**Results for crystals of three elements: volume per atom and density**

We calculated the volume per atom and density of 8 crystals of three elements with PBE+D4+U, using VASP. The results are collected in the table. Mind that the mean atomic mass is not calculated here. It is fixed by the chemical formula.

```
crystal          volume per atom (Å³)  mean atomic mass (u)  density (g/cm³)
InBiO2 (P4mm)                  18.033                  88.9             8.19
AgBiO2 (P4mm)                  15.016                  87.2             9.64
Cd3SeS2 (I-4m2)                26.273                  80.1             5.06
CuBiO2 (P4mm)                  13.980                  76.1             9.04
BaEuSi4 (P-3m1)                23.011                  66.9             4.83
Zn3SeS2 (I-4m2)                19.649                  56.5             4.78
BaSrSi4 (P-3m1)                23.819                  56.2             3.92
Mg3SeS2 (I-4m2)                23.496                  36.0             2.54
```

The largest volume per atom in the table belongs to Cd3SeS2, at 26.273 Å³. The smallest belongs to CuBiO2, at 13.980 Å³. If one sorts the crystals by density, the volume per atom mostly moves the other way: a higher density tends to come with a smaller volume per atom. One exception is Cd3SeS2. Its density is higher than that of Zn3SeS2 (5.06 g/cm³ against 4.78 g/cm³), and still its volume per atom, at 26.273 Å³, is larger than that of Zn3SeS2, at 19.649 Å³. Cd3SeS2 has the larger volume per atom and still the higher density. The heavier atoms explain this fully: 80.1 u on average for Cd3SeS2, against 56.5 u for Zn3SeS2. With density given by mean atomic mass over volume per atom, the mass difference wins.